# A comparison of minimum direct gaps among crystals that contain phosphorus

The table below lists the minimum direct gaps of 6 crystals that contain phosphorus, calculated with PBE+D4 in CP2K. Before these calculations, all structures were relaxed with a different method, r2SCAN. Unlike the other columns, the mean atomic mass comes from the formula alone, not from the calculations.

```
crystal	structure	mean atomic mass (u)	minimum direct gap (eV)
BaCd2P2	P-3m1	85	0.7
Ba3P4	Fdd2	77	0.5
InP	wurtzite	73	0.6
AlGa4P5	Imm2	46	1.8
Ga2BP3	Imm2	41	1.2
CuPN2	I-42d	31	2.1
```

Where the mean atomic mass is higher, the minimum direct gap is usually smaller. BaCd2P2 goes against the trend when set beside Ba3P4. Its mean atomic mass is higher, 85 u against 77 u, while its minimum direct gap is larger, 0.7 eV against 0.5 eV. At the two ends of the minimum direct gap range stand CuPN2, at the top with 2.1 eV, and Ba3P4, at the bottom with 0.5 eV.